This data set lists the substitution energy and distance to the site's neighbours of 12 point defects in crystals that contain silicon, all calculated with PET-OMat-S in UPET.

```
crystal   crystal structure                      defect  substitution energy (eV)  mean distance to neighbours (Å)
MgZnSiO4         I2_12_12_1  Al-doped, cell of 28 atoms                      −1.4                            1.813
Si7C                  P-4m2   B-doped, cell of 32 atoms                       1.4                            1.973
Si5GeC4                Imm2  Ga-doped, cell of 30 atoms                       0.6                            2.031
Si3Ge                 P-4m2   B-doped, cell of 32 atoms                       0.5                            2.082
SiC                wurtzite  Cl-doped, cell of 36 atoms                       5.7                            2.334
Si2GeC                P-4m2  As-doped, cell of 32 atoms                       0.0                            2.358
SiSn                   P3m1  Co-doped, cell of 24 atoms                       1.1                            2.393
SiGe                  P-3m1  As-doped, cell of 32 atoms                       0.2                            2.472
TiReSi                P-62m  Ag-doped, cell of 27 atoms                       1.8                            2.517
PtSi                   Pnma  Co-doped, cell of 32 atoms                       0.2                            2.601
Y2AlSi2                Immm  As-doped, cell of 35 atoms                      −0.5                            2.666
Pt3SiGe                Cmcm  Sn-doped, cell of 30 atoms                       0.2                            2.697
```

Sn-doped Pt3SiGe has the largest distance to the site's neighbours in this set, 2.697 Å, while Al-doped MgZnSiO4 has the smallest, 1.813 Å. Comparing the substitution energy with the distance to the site's neighbours across the table, no clear pattern appears.